Defect formation energy, maximum shift of a host atom and outward shift of the neighbours computed for a set of tungsten vacancies

The table below lists the defect formation energy, maximum shift of a host atom and outward shift of the neighbours of 16 tungsten vacancies, all calculated with rVV10 in the unnamed code.

```
crystal,crystal structure,defect,defect formation energy (eV),max. shift of a host atom (Å),mean outward shift of neighbours (Å)
WMoTe4,Pm,"W vacancy (site 1 of 2), cell of 23 atoms",1.374,0.77,0.047
W2Mo2Se3S5,P3m1,"W vacancy (next to 6 S), cell of 35 atoms",4.841,0.33,0.027
W2Se3S,P3m1,"W vacancy (next to 6 Se), cell of 23 atoms",4.088,0.10,-0.015
W2Mo2Te7Se,Pm,"W vacancy (next to 2 Se, 4 Te and 2 W), cell of 23 atoms",1.587,0.62,0.045
WTeS,P-6m2,"W vacancy (next to 6 S), cell of 35 atoms",4.187,0.24,0.199
WMoS4,P-3m1,"W vacancy, cell of 35 atoms",5.153,0.33,-0.001
W3MoS8,P-6m2,"W vacancy (site 1 of 2), cell of 35 atoms",5.157,0.33,-0.001
WSe2,P6_3/mmc,"W vacancy, cell of 23 atoms",4.074,0.12,0.004
WMoTe2S2,P-6m2,"W vacancy, −1.6% biaxial strain in the (0001) plane, cell of 23 atoms",1.457,0.30,-0.102
NbW3Se8,P-6m2,"W vacancy (site 2 of 2), cell of 35 atoms",4.177,0.04,0.014
WMoSe2S2,P3m1,"W vacancy (next to 6 S), cell of 35 atoms",4.788,0.34,0.035
NbWSe4,P-6m2,"W vacancy, cell of 23 atoms",3.916,0.09,0.028
W4Te7Se,Pm,"W vacancy (site 1 of 4), cell of 23 atoms",2.109,0.32,0.027
WMoTe2Se2,P3m1,"W vacancy (site 1 of 2), cell of 35 atoms",2.648,0.17,-0.018
WTeSe,Cm,"W vacancy (next to 2 Se and 4 Te), cell of 23 atoms",2.058,0.39,0.025
W4Se7S,Pm,"W vacancy (site 2 of 4), cell of 23 atoms",4.101,0.44,0.009
```

Do not look for a trend between the defect formation energy and the maximum shift of a host atom here, because the table does not show one. The defect formation energy ranges from 1.374 eV for the W vacancy in WMoTe4 up to 5.157 eV for the W vacancy in W3MoS8.

Keep in mind that the defects are neutral and that their energies assume atoms are exchanged with the pure elements.